### Calculated shear modulus, transverse speed of sound and longitudinal speed of sound of crystals that contain sodium

For 11 crystals that contain sodium, the shear modulus, transverse speed of sound and longitudinal speed of sound were calculated with PET-OMat-S using UPET. The results are collected in the following table.

| crystal | structure | shear modulus (GPa) | transverse speed of sound (km/s) | longitudinal speed of sound (km/s) |
|---|---|---|---|---|
| NaHgBr2 | R-3m | 7.4 | 1.2 | 2.371 |
| Na3LiBr3Cl | R3m | 3.7 | 1.3 | 2.998 |
| Na3LiBr2Cl2 | Cmm2 | 3.6 | 1.3 | 3.189 |
| NaAlHg2S4 | I-42m | 13.2 | 1.7 | 3.605 |
| Na6ZnSe3S | P6_3mc | 11.4 | 2.0 | 3.778 |
| Na2BrCl | P4/mmm | 12.8 | 2.2 | 3.810 |
| Na3CaYSe4 | P-43m | 9.5 | 1.8 | 3.919 |
| Na6MnCl8 | Fm-3m | 12.2 | 2.4 | 4.152 |
| KNa2N9 | C2/m | 8.4 | 2.2 | 4.363 |
| Na2Cu2WO6 | C2/m | 38.9 | 2.7 | 4.697 |
| NaLiNbO2 | Cm | 34.7 | 3.0 | 5.470 |

NaLiNbO2 shows the highest transverse speed of sound, 3.0 km/s, whereas NaHgBr2 shows the lowest, 1.2 km/s. On the whole, the longitudinal speed of sound is higher where the transverse speed of sound is higher, though the tendency is not strict. Na6ZnSe3S and Na3CaYSe4 run against this tendency. Na6ZnSe3S has the higher transverse speed of sound of the two (2.0 km/s against 1.8 km/s), yet its longitudinal speed of sound is lower (3.778 km/s against 3.919 km/s). Taking the 4 crystals that contain bromine as a group gives a mean transverse speed of sound of 1.5 km/s, compared with 2.3 km/s for the rest of the table.